Listed here are 20 films with (010) faces that contain oxygen together with their surface energy, mean nearest-neighbour distance, ionisation energy and electron affinity. All values were obtained from PBEsol calculations carried out in Quantum ESPRESSO.

```
crystal,crystal structure,film,surface energy (J/m²),mean nearest-neighbour distance (Å),ionisation energy (eV),electron affinity (eV)
CsO(010),Immm,9.5 Å,0.2,2.17,2.4,1.17
Bi2O3(010),P2_1/c,4.0 Å,0.3,2.10,5.3,2.27
HfMoO5(010),Cm,9.6 Å,0.3,1.85,7.0,5.49
ZrTiO4(010),P2_1/m,3.6 Å,0.6,1.88,7.8,4.16
Mg2CdO3(010),Immm,6.7 Å,0.7,2.15,5.1,3.20
CaAl2O4(010),P2_1/m,3.8 Å,1.0,1.92,5.5,1.68
LaNbO4(010),C2/c,17.1 Å,1.0,1.96,6.9,3.37
Sr2CuO3(010),Immm,7.8 Å,1.0,2.08,3.6,2.92
La3YO6(010),Cm,7.7 Å,1.1,2.25,4.2,1.30
ScAlCu2O4(010),C2/m,7.6 Å,1.1,1.85,4.3,2.39
Y2Si2O7(010),P2_1/c,10.8 Å,1.1,1.73,6.5,2.31
Sr2ZnWO6(010),P2_1/c,8.4 Å,1.1,1.98,5.9,3.54
LaYSc2O6(010),Cm,6.9 Å,1.2,2.04,4.5,1.74
Ba2LaSbO6(010),C2/m,12.1 Å,1.2,2.16,4.9,2.73
SnSiO4(010),Cmmm,9.7 Å,1.3,1.85,7.0,5.66
YNbO4(010),P2/c,10.8 Å,1.4,1.93,7.1,3.90
TiSiN2O(010),Cc,11.6 Å,1.6,1.70,5.2,3.35
SrCa3O4(010),C2/m,5.2 Å,1.6,2.32,3.2,1.79
HfO2(010),Pca2_1,5.0 Å,1.8,2.00,7.2,3.66
Si2N2O(010),Cmc2_1,11.0 Å,2.2,1.65,6.6,3.48
```

Of the crystals listed, SnSiO4(010) has the largest electron affinity, at 5.66 eV, and CsO(010) has the smallest, at 1.17 eV. Crystals with a larger electron affinity generally have a higher ionisation energy as well. Compared with CaAl2O4(010), Sr2CuO3(010) has a larger electron affinity (2.92 eV versus 1.68 eV) but a lower ionisation energy (3.6 eV versus 5.5 eV), contrary to the general pattern.